Results for crystals of space group P-42m: lattice parameter c and mean nearest-neighbour distance

The table below lists lattice parameter c and mean nearest-neighbour distance for 7 crystals of space group P-42m, all calculated with r2SCAN+rVV10 in VASP.

| crystal | c (Å) | mean nearest-neighbour distance (Å) |
|---|---|---|
| AlGaIn2Sb4 | 6.35 | 2.7094 |
| AlGaIn2As4 | 5.89 | 2.5068 |
| In4AsPN2 | 5.46 | 2.3119 |
| Zn2CrSe4 | 5.45 | 2.3694 |
| CrCu2Se4 | 5.40 | 2.2915 |
| CrNi2Se4 | 5.27 | 2.2657 |
| Si5Ge2C | 5.23 | 2.1414 |

In most cases a larger mean nearest-neighbour distance goes along with a larger lattice parameter c. Zn2CrSe4 and In4AsPN2 are a case where it does not hold. Zn2CrSe4 has 2.3694 Å for mean nearest-neighbour distance and In4AsPN2 has 2.3119 Å, yet the lattice parameter c of Zn2CrSe4 is smaller, at 5.45 Å against 5.46 Å. Taking the 3 crystals that contain indium as one group, their mean lattice parameter c is 5.90 Å, while the rest of the table averages 5.34 Å. For lattice parameter c, the range runs from 5.23 Å for Si5Ge2C up to 6.35 Å for AlGaIn2Sb4.